The table below lists the elastic constant C11 and minimum optical phonon frequency of 12 crystals of three elements, as I calculated them with PET-OMat-S in UPET.

```json
[
  {"crystal": "Ca3Gd2Mg3 (R-3m)", "C11 (GPa)": 50, "min. optical phonon at Γ (cm⁻¹)": 36.6},
  {"crystal": "CdPbSe2 (R-3m)", "C11 (GPa)": 81, "min. optical phonon at Γ (cm⁻¹)": 45.2},
  {"crystal": "Pt6Si2Pb (P-6)", "C11 (GPa)": 152, "min. optical phonon at Γ (cm⁻¹)": 20.4},
  {"crystal": "TiAl2Co (R-3m)", "C11 (GPa)": 188, "min. optical phonon at Γ (cm⁻¹)": 90.5},
  {"crystal": "ZnAl3Co12 (P4/mmm)", "C11 (GPa)": 195, "min. optical phonon at Γ (cm⁻¹)": 73.0},
  {"crystal": "Fe3Co2Pt (P-3m1)", "C11 (GPa)": 272, "min. optical phonon at Γ (cm⁻¹)": 110.2},
  {"crystal": "Mo2SiN (P4/mmm)", "C11 (GPa)": 284, "min. optical phonon at Γ (cm⁻¹)": -325.0},
  {"crystal": "Co2NiRh (P4/mmm)", "C11 (GPa)": 294, "min. optical phonon at Γ (cm⁻¹)": 131.8},
  {"crystal": "Nb3V3Ru2 (R3m)", "C11 (GPa)": 299, "min. optical phonon at Γ (cm⁻¹)": 133.8},
  {"crystal": "Ta2CrC2 (R-3m)", "C11 (GPa)": 409, "min. optical phonon at Γ (cm⁻¹)": 94.1},
  {"crystal": "NbCrN2 (P-6m2)", "C11 (GPa)": 460, "min. optical phonon at Γ (cm⁻¹)": 204.2},
  {"crystal": "NbMoN2 (P6_3/mmc)", "C11 (GPa)": 572, "min. optical phonon at Γ (cm⁻¹)": 126.3}
]
```

Of the crystals listed, NbCrN2 has the highest minimum optical phonon frequency (204.2 cm⁻¹) and Mo2SiN the lowest minimum optical phonon frequency (−325.0 cm⁻¹). The elastic constant C11 tends to grow with the minimum optical phonon frequency, with some exceptions.

One deviation concerns CdPbSe2 and Mo2SiN: with 45.2 cm⁻¹ against −325.0 cm⁻¹, CdPbSe2 has the higher minimum optical phonon frequency, yet its elastic constant C11, 81 GPa, is lower than the 284 GPa of Mo2SiN. I split the table into the 3 crystals that contain niobium and the others. The mean minimum optical phonon frequency is 154.8 cm⁻¹ for the first group and 30.8 cm⁻¹ for the second.

In the phonon table, negative frequencies stand for imaginary ones. An imaginary frequency means that the structure is not stable in this form.